Computed electron affinity, mean nearest-neighbour distance, surface energy and band gap of films with (001) faces

The table below lists the electron affinity, mean nearest-neighbour distance, surface energy and band gap of 9 films with (001) faces. All values were calculated with PBEsol in Quantum ESPRESSO 7.5.

| crystal | crystal structure | film | electron affinity (eV) | mean nearest-neighbour distance (Å) | surface energy (J/m²) | band gap (eV) |
|---|---|---|---|---|---|---|
| TiO2(001) | I4_1/amd | 12.0 Å | 4.79 | 1.928 | 1.214 | 1.4 |
| RuTe2(001) | Pa-3 | 6.4 Å | 4.49 | 2.572 | 1.014 | 0.3 |
| CdSnO3(001) | C2/m | 21.1 Å | 6.13 | 2.060 | 0.971 | 0.9 |
| BaSiN2(001) | Cmce | 3.8 Å | 1.50 | 1.879 | 1.294 | 1.4 |
| SrHfO3(001) | Pnma | 5.7 Å | 2.04 | 2.061 | 1.244 | 3.3 |
| Ta2ZnO6(001) | P4_2/mnm | 13.7 Å | 4.76 | 1.916 | 2.060 | 2.5 |
| PbS(001) | rock salt | 8.9 Å | 3.55 | 2.856 | 0.309 | 0.9 |
| PbTe(001) | rock salt | 9.7 Å | 3.79 | 3.135 | 0.271 | 0.8 |
| NiWO4(001) | P2/c | 4.9 Å | 6.03 | 1.808 | 1.168 | 0.5 |

The band gap broadly follows the surface energy. One exception is NiWO4(001). Its surface energy of 1.168 J/m² exceeds the 0.309 J/m² of PbS(001), but its band gap (0.5 eV) is smaller than that of PbS(001) (0.9 eV).

The band gap ranges from 0.3 eV for RuTe2(001) to 3.3 eV for SrHfO3(001). For the 5 crystals that contain oxygen, the mean band gap is 1.7 eV. It is 0.8 eV for all other crystals.